Table of density of states near the Fermi level and Fermi velocity for crystals of three elements

I ran revPBE calculations in ABINIT on 8 crystals of three elements to get their density of states near the Fermi level and Fermi velocity. The table gives the results. The geometries come from an earlier relaxation with PBEsol. I did not calculate the mean atomic mass. It comes from the chemical formula alone.

```
crystal          DOS within 0.2 eV of the Fermi level (states/eV per atom)  mean atomic mass (u)  mean Fermi velocity (×10⁵ m/s)
MgCuO2 (P-6m2)                                                         0.5                 29.96                           2.880
TiMoN2 (P-6m2)                                                         0.3                 42.96                           2.083
TiMoH (Amm2)                                                           0.7                 48.27                           4.069
Co2IN (P-4m2)                                                          1.1                 64.69                           1.983
AlHgO2 (R-3m)                                                          0.4                 64.89                           3.614
TiTaAl2 (Pmmm)                                                         0.6                 70.70                           4.200
TiTaSi2 (P-6m2)                                                        0.4                 71.25                           6.636
TiAl2W (Pmmm)                                                          0.5                 71.42                           4.158
```

The Fermi velocity ranges from 1.983 ×10⁵ m/s for Co2IN to 6.636 ×10⁵ m/s for TiTaSi2. There is a tendency for the Fermi velocity to be higher in crystals whose mean atomic mass is higher, but it does not hold for every pair.

Compare Co2IN with MgCuO2: the first has the higher mean atomic mass (64.69 u against 29.96 u) and still the lower Fermi velocity (1.983 ×10⁵ m/s against 2.880 ×10⁵ m/s). TiTaSi2 and TiAl2W have nearly the same mean atomic mass (71.25 u and 71.42 u), but clearly different values of Fermi velocity: 6.636 ×10⁵ m/s and 4.158 ×10⁵ m/s.